Maximum atomic spin moment and maximum gap near the Fermi level in point defects in crystals that contain oxygen

The table below lists 7 point defects in crystals that contain oxygen. For each crystal it gives the maximum atomic spin moment and maximum gap near the Fermi level. All values were calculated with PBE in SIESTA 5.4.2. The structures used here were not relaxed with the same method. They were relaxed beforehand with PBEsol.

```
crystal    crystal structure                                      defect  max. spin moment of an atom (μB)  max. gap near the Fermi level (eV)
Zn4SiSnO8                I-4                  Li-doped, cell of 28 atoms                               0.1                                 2.1
LaNbO4                  C2/c           Nb interstitial, cell of 25 atoms                               0.4                                 2.3
Al2GaInO6                 Cm  Al vacancy (4-fold site), cell of 29 atoms                               0.6                                 2.0
Li2TaNbO6                 R3                   W-doped, cell of 40 atoms                               0.6                                 3.6
YScO3                   C2/m                 Y vacancy, cell of 29 atoms                               0.6                                 3.3
Li4ZrO4                 Cmcm                                     6.25% N                               0.7                                 3.1
LaSc2RuO6                 R3                   P-doped, cell of 40 atoms                               0.9                                 0.9
```

Let us start with the maximum gap near the Fermi level. W-doped Li2TaNbO6 has the largest maximum gap near the Fermi level in the table, at 3.6 eV. P-doped LaSc2RuO6 has the smallest, at 0.9 eV. The maximum gap near the Fermi level and the maximum atomic spin moment do not follow each other in any clear way. Knowing one does not tell you the other in this table.